Density of states near the Fermi level and volume per atom of crystals that contain silicon

I ran PBEsol calculations in VASP for 6 crystals that contain silicon. The table gives the resulting density of states near the Fermi level and volume per atom for each of them.

\begin{tabular}{lrr}
\hline
crystal & DOS within 0.2 eV of the Fermi level (states/eV per atom) & volume per atom (Å³) \\
\hline
Ir3Mo3SiGe2 (P-6) & 0.915 & 14.6 \\
TaCr3Si4 (R3) & 0.875 & 12.8 \\
Sc2AlSi2 (Immm) & 0.504 & 17.2 \\
Hf2TiVSi4 (Pm) & 0.487 & 15.3 \\
Ga4SiPb (R3m) & 0.426 & 20.8 \\
Zr5AlSiC3 (R3m) & 0.326 & 15.7 \\
\hline
\end{tabular}

As a rule, where the density of states near the Fermi level is higher, the volume per atom is smaller. Not every pair fits. The volume per atom of Ir3Mo3SiGe2 is larger than that of TaCr3Si4 (14.6 Å³ against 12.8 Å³), although the density of states near the Fermi level of Ir3Mo3SiGe2 is higher (0.915 states/eV per atom against 0.875 states/eV per atom). No crystal in the table has a volume per atom above that of Ga4SiPb (20.8 Å³) or below that of TaCr3Si4 (12.8 Å³).